# Change in volume per atom, density of states near the Fermi level and distance to the site's neighbours of zirconium-doped crystals

The following table reports the change in volume per atom, density of states near the Fermi level and distance to the site's neighbours of 8 zirconium-doped crystals. All values were computed at the r2SCAN+D3(BJ)-ATM level with the unnamed code.

```
crystal,crystal structure,defect,change in volume (%),DOS within 0.4 eV of the Fermi level (states/eV per atom),mean distance to neighbours (Å)
Hf3Te2S4,P3m1,"Zr-doped, cell of 36 atoms",0.107,0.20,2.59
MoP2,Cmc2_1,"Zr-doped, cell of 36 atoms",1.920,0.20,2.59
NbB2,P6/mmm,"Zr-doped, cell of 24 atoms",1.286,0.31,2.46
TiTe2,CdI2 type,"Zr-doped, cell of 27 atoms",1.643,0.45,2.86
PaPt3,P6_3/mmc,"Zr-doped, cell of 24 atoms",-1.536,0.45,2.90
TaVC2,P4/mmm,"Zr-doped, cell of 32 atoms",1.105,0.47,2.21
TiAl3,Cu3Au type,"Zr-doped, cell of 32 atoms",1.324,0.50,2.84
Pd,fcc,"Zr-doped, cell of 27 atoms",1.180,1.40,2.76
```

We find no systematic dependence of the distance to the site's neighbours on the density of states near the Fermi level among these crystals.